For 7 crystals of space group P-4m2, VASP calculations at the TPSS level give the volume per atom, density and band gap shown below.

<table>
<tr><th>crystal</th><th>volume per atom (Å³)</th><th>density (g/cm³)</th><th>band gap (eV)</th></tr>
<tr><td>GaAlSb2</td><td>29.66</td><td>4.76</td><td>0.486</td></tr>
<tr><td>GaAlAs2</td><td>23.27</td><td>4.40</td><td>1.129</td></tr>
<tr><td>SiSn2C</td><td>21.75</td><td>5.30</td><td>0.000</td></tr>
<tr><td>GaAlP2</td><td>20.65</td><td>3.19</td><td>1.680</td></tr>
<tr><td>GaBAs2</td><td>18.24</td><td>5.24</td><td>0.485</td></tr>
<tr><td>ScInHgC2</td><td>18.03</td><td>7.08</td><td>0.000</td></tr>
<tr><td>ScInCdC2</td><td>17.54</td><td>5.61</td><td>0.000</td></tr>
</table>

The density is highest for ScInHgC2, at 7.08 g/cm³, and lowest for GaAlP2, at 3.19 g/cm³. By and large, the crystals with the higher density are those with the smaller band gap. The 3 entries that contain aluminium average 4.12 g/cm³ in density, against 5.81 g/cm³ for all other entries.